**Sheets that contain selenium, calculated density of states near the Fermi level, mean nearest-neighbour distance and band gap**

For 15 sheets that contain selenium, the density of states near the Fermi level, mean nearest-neighbour distance and band gap were computed at the optB88-vdW level in CP2K and are listed here.

| crystal | form | DOS within 0.2 eV of the Fermi level (states/eV per atom) | mean nearest-neighbour distance (Å) | band gap (eV) |
|---|---|---|---|---|
| TaRe2SeS5 | single layer | 0.4 | 2.420 | 0.000 |
| TaW2SeS5 | single layer | 0.3 | 2.444 | 0.000 |
| TaMo2SeS5 | single layer | 0.3 | 2.447 | 0.000 |
| TiSeS | single layer | 0.2 | 2.474 | 0.000 |
| TaSeS | single layer | 0.9 | 2.528 | 0.000 |
| ReWSe4 | single layer | 0.4 | 2.542 | 0.000 |
| TiTaSnSe6 | single layer | 0.2 | 2.561 | 0.000 |
| TiSe2 | 5 layers | 0.3 | 2.574 | 0.000 |
| HfWSe4 | single layer | 0.6 | 2.603 | 0.000 |
| TaSe2 | single layer | 0.8 | 2.617 | 0.000 |
| NbSe2 | single layer | 0.9 | 2.628 | 0.000 |
| NbSnSe4 | single layer | 0.5 | 2.660 | 0.000 |
| Zr3Te2Se3S | single layer | 0.2 | 2.706 | 0.000 |
| ZrSnSe4 | single layer | 0.2 | 2.735 | 0.000 |
| SnTeSe | single layer | 0.7 | 2.967 | 0.000 |

The mean nearest-neighbour distance was largest for SnTeSe (2.967 Å) and smallest for TaRe2SeS5 (2.420 Å). No clear trend linked the density of states near the Fermi level to the mean nearest-neighbour distance in this set of crystals.